Bulk modulus, density and mean nearest-neighbour distance in a set of crystals that contain sodium

Using MACE-MPA-0+D3(BJ) in MACE, the bulk modulus, density and mean nearest-neighbour distance were calculated for 17 crystals that contain sodium, and these values make up the table below.

| crystal | structure | bulk modulus (GPa) | density (g/cm³) | mean nearest-neighbour distance (Å) |
|---|---|---|---|---|
| NaSc2AgO4 | C2/m | 113.83 | 4.830 | 2.200 |
| NaLiTe | P4/nmm | 26.10 | 3.725 | 2.865 |
| Na2TaNbO6 | P4/m | 140.89 | 5.705 | 2.093 |
| NaLaHf2O6 | P4/mmm | 178.77 | 7.489 | 2.199 |
| Na2CaZrO4 | P-1 | 89.15 | 3.850 | 2.209 |
| NaNbO3 | P4/mbm | 137.85 | 4.465 | 2.102 |
| Na3PS4 | I-43m | 30.68 | 2.330 | 2.346 |
| Na2CaZrO4 | P1 | 90.37 | 3.850 | 2.200 |
| KNaTa2O6 | R3 | 74.15 | 6.097 | 2.048 |
| NaTaSO2 | P4/mmm | 142.26 | 5.753 | 2.239 |
| K5NaSb2O8 | P2 | 56.97 | 3.811 | 2.215 |
| KNaNbBiO6 | F-43m | 138.01 | 5.507 | 2.190 |
| NaGeNO | Pca2_1 | 94.37 | 4.015 | 1.902 |
| NaAl2AgSe4 | I-4 | 43.51 | 4.180 | 2.474 |
| Na2TaNbO6 | Fm-3m | 188.16 | 5.494 | 2.149 |
| NaTaO3 | P4/mbm | 144.93 | 6.954 | 2.093 |
| Na5Br2Cl3 | C2/m | 23.24 | 2.701 | 2.799 |

Of all the crystals in the table, Na2TaNbO6 (Fm-3m) has the highest bulk modulus at 188.16 GPa, while Na5Br2Cl3 has the lowest bulk modulus at 23.24 GPa. There is a tendency in the table for a higher bulk modulus to go together with a higher density, even if not every crystal fits it. An example that breaks the trend is NaNbO3, whose bulk modulus of 137.85 GPa is higher than the 74.15 GPa of KNaTa2O6, but whose density of 4.465 g/cm³ is lower than the 6.097 g/cm³ of KNaTa2O6. Another case that goes against the trend involves Na2TaNbO6 (Fm-3m) and NaTaSO2, where the bulk modulus of Na2TaNbO6 (Fm-3m) (188.16 GPa) is higher than that of NaTaSO2 (142.26 GPa), while the density of Na2TaNbO6 (Fm-3m), at 5.494 g/cm³, is lower than that of NaTaSO2, at 5.753 g/cm³.